Calculations with CHGNet 0.3.0+D3(BJ) in the chgnet package provided the change in volume per atom and distance to the site's neighbours of 9 point defects in crystals that contain tin, which are presented in the following table.

| crystal | crystal structure | defect | change in volume (%) | mean distance to neighbours (Å) |
|---|---|---|---|---|
| Sn4Se3S5 | P3m1 | 25% Bi | 1.85 | 2.90 |
| HfSnSe4 | P-3m1 | As-doped, cell of 24 atoms | 0.51 | 2.67 |
| SiGe2Sn3N8 | C2/m | Sb-doped, cell of 28 atoms | 0.41 | 2.10 |
| HfZn2SnO6 | R3 | Sb-doped, cell of 40 atoms | 0.18 | 2.03 |
| SiSnC2 | P-4m2 | N-doped, cell of 32 atoms | -0.33 | 2.05 |
| Cd2SnO4 | Pbam | Ga-doped, cell of 28 atoms | -0.90 | 2.18 |
| ZrSnSe2S2 | P3m1 | Ga-doped, cell of 24 atoms | -0.97 | 2.57 |
| Cu2ZnSnS4 | I-4 | Si-doped, cell of 40 atoms | -2.20 | 2.15 |
| TiSn2Se6 | P-3m1 | 16.7% P | -3.61 | 2.43 |

The largest distance to the site's neighbours in the table belongs to Sn4Se3S5 with 25% Bi, with 2.90 Å. At the other end of the range lies Sb-doped HfZn2SnO6, with 2.03 Å. No consistent tendency in the change in volume per atom can be read from the distance to the site's neighbours for this set of crystals. Crystals that contain selenium, 4 in number, show a mean distance to the site's neighbours of 2.64 Å, while the others show 2.10 Å.